Calculated values of Young's modulus, mean nearest-neighbour distance, elastic constant C12 and Poisson's ratio for crystals that contain molybdenum

We calculated the Young's modulus, mean nearest-neighbour distance, elastic constant C12 and Poisson's ratio of 9 crystals that contain molybdenum with PET-OMat-S+D3(BJ), running UPET, and the values are set out in the table below.

| crystal | structure | Young's modulus (GPa) | mean nearest-neighbour distance (Å) | C12 (GPa) | Poisson's ratio |
|---|---|---|---|---|---|
| NaLaMgMoO6 | F-43m | 119.16 | 2.086 | 88 | 0.3630 |
| WMoTe2S2 | P-6m2 | 95.89 | 2.571 | 48 | 0.2326 |
| WMoTe2Se2 | P-6m2 | 86.34 | 2.630 | 45 | 0.2380 |
| Mo4Te3Se5 | P3m1 | 84.67 | 2.578 | 46 | 0.2183 |
| WMoTe4 | P-6m2 | 84.50 | 2.719 | 39 | 0.2251 |
| W2Mo2Te3Se5 | P3m1 | 84.15 | 2.582 | 47 | 0.2426 |
| MoSeS | P-3m1 | 83.76 | 2.442 | 50 | 0.2487 |
| Mo4Te3Se4S | P3m1 | 82.43 | 2.558 | 49 | 0.2532 |
| TaVMo2O11 | R3m | 82.16 | 1.780 | 73 | 0.2962 |

The elastic constant C12 ranged from 39 GPa for WMoTe4 to 88 GPa for NaLaMgMoO6. The elastic constant C12 and the mean nearest-neighbour distance largely ran against each other: a higher elastic constant C12 usually came with a smaller mean nearest-neighbour distance. An exception was found in NaLaMgMoO6 and TaVMo2O11. Although the elastic constant C12 was higher for NaLaMgMoO6 (88 GPa) than for TaVMo2O11 (73 GPa), the mean nearest-neighbour distance of NaLaMgMoO6 was larger: 2.086 Å against 1.780 Å. The mean elastic constant C12 was 46 GPa for the 6 crystals that contain tellurium and 70 GPa for the others.